### Worked example: volume per atom, density and minimum direct gap of crystals that contain carbon

The values in the table are not measured but calculated: volume per atom, density and minimum direct gap for 8 crystals that contain carbon, obtained with PBE+D3(BJ) in VASP.

```
crystal,volume per atom (Å³),density (g/cm³),minimum direct gap (eV)
K4PbSeC (R3m),36.75,2.934,0.97
VBiC2 (R3m),16.48,7.154,0.67
SiC (P6_3/mmc),15.83,2.103,1.58
CaC2 (I4/mmm),15.64,2.269,2.30
Ti2CO2 (I-4m2),12.55,3.698,0.91
Al4C3 (R-3m),10.32,3.309,2.49
H6CNF (R3m),8.29,1.137,6.65
CO2 (P4_12_12),7.67,3.175,6.70
```

Here the minimum direct gap and the volume per atom tend to move in opposite directions. Not every pair follows this. Although SiC has a larger minimum direct gap than Ti2CO2 (1.58 eV against 0.91 eV), its volume per atom is larger (15.83 Å³ against 12.55 Å³). The minimum direct gap ranges from 0.67 eV for VBiC2 up to 6.70 eV for CO2.